The table below gives the outward shift of the neighbours, defect formation energy and maximum shift of a host atom of 11 magnesium vacancies in crystals that contain oxygen, all calculated with PBEsol in VASP 6.6.1.

| crystal | crystal structure | defect | mean outward shift of neighbours (Å) | defect formation energy (eV) | max. shift of a host atom (Å) |
|---|---|---|---|---|---|
| Mg2TaMoO6 | R3 | Mg vacancy (site 1 of 2), cell of 39 atoms | 0.15 | 2.6 | 0.209 |
| Mg2Hf3O8 | P6_3mc | Mg vacancy (4-fold site), cell of 25 atoms | 0.21 | 8.3 | 0.237 |
| MgO | wurtzite | Mg vacancy, cell of 47 atoms | 0.23 | 3.5 | 0.316 |
| MgZnO2 | P3m1 | Mg vacancy, −4.5% biaxial strain in the (0001) plane, cell of 35 atoms | 0.13 | 8.3 | 0.176 |
| Mg2Zn3O5 | R3m | Mg vacancy (site 1 of 2), cell of 29 atoms | 0.26 | 8.4 | 0.299 |
| Mg4SiGeO8 | P3m1 | Mg vacancy (site 2 of 2), cell of 27 atoms | 0.07 | 10.4 | 0.079 |
| Mg3CdO4 | Pm-3m | Mg vacancy, cell of 31 atoms | 0.17 | 5.7 | 0.176 |
| MgGaInO4 | R3m | Mg vacancy, cell of 27 atoms | 0.13 | 9.2 | 0.159 |
| MgZnCdO3 | Cm | Mg vacancy, +1% biaxial strain in the (11-20) plane, cell of 23 atoms | 0.16 | 7.5 | 0.188 |
| Mg5CdO6 | C2/m | Mg vacancy (site 2 of 3), cell of 23 atoms | 0.15 | 7.8 | 0.162 |
| MgIr2O4 | spinel | Mg vacancy, cell of 27 atoms | 0.19 | 3.2 | 0.200 |

There is a general tendency for the outward shift of the neighbours to be larger where the maximum shift of a host atom is larger. The trend breaks down for the Mg vacancy in Mg2TaMoO6 and the Mg vacancy in Mg3CdO4. Although the Mg vacancy in Mg2TaMoO6 has the larger maximum shift of a host atom of the two (0.209 Å and 0.176 Å), its outward shift of the neighbours is smaller than that of the Mg vacancy in Mg3CdO4 (0.15 Å and 0.17 Å). The outward shift of the neighbours ranges from 0.07 Å for the Mg vacancy in Mg4SiGeO8 up to 0.26 Å for the Mg vacancy in Mg2Zn3O5. The defects are all neutral, and their energies refer to atoms exchanged with the pure elements.